# Formation energy, mean nearest-neighbour distance and density for a set of crystals that contain ytterbium

Calculations with MACE-MPA-0+D3(BJ) in MACE 0.3.16 were carried out for 6 crystals that contain ytterbium, and the resulting formation energy, mean nearest-neighbour distance and density are collected in the table.

| crystal | structure | formation energy (eV/atom) | mean nearest-neighbour distance (Å) | density (g/cm³) |
|---|---|---|---|---|
| Yb2SO | P4/mmm | -2.63 | 2.57 | 9.39 |
| Ba2YbSbO6 | Fm-3m | -2.66 | 2.23 | 7.21 |
| BaYbPI | R3m | -1.64 | 3.07 | 5.85 |
| BaYbPBr | R3m | -1.74 | 3.04 | 5.65 |
| YbMg2Sb2 | P-3m1 | -0.71 | 2.91 | 5.62 |
| BaYbPCl | R3m | -1.79 | 3.01 | 5.32 |

On the whole, formation energy increases along with mean nearest-neighbour distance: where the mean nearest-neighbour distance is larger, the formation energy is usually higher too. A counterexample is given by BaYbPBr and YbMg2Sb2. Although BaYbPBr has the larger mean nearest-neighbour distance (3.04 Å against 2.91 Å), a lower formation energy is obtained for it (-1.74 eV/atom against -0.71 eV/atom). In terms of mean nearest-neighbour distance, BaYbPI comes out on top with 3.07 Å, and Ba2YbSbO6 at the bottom with 2.23 Å. A steady increase in mean nearest-neighbour distance is seen when one element is replaced by the next one down its group: BaYbPCl 3.01 Å, BaYbPBr 3.04 Å, BaYbPI 3.07 Å. These results say nothing about whether all the crystals can be produced. Some of them are purely hypothetical.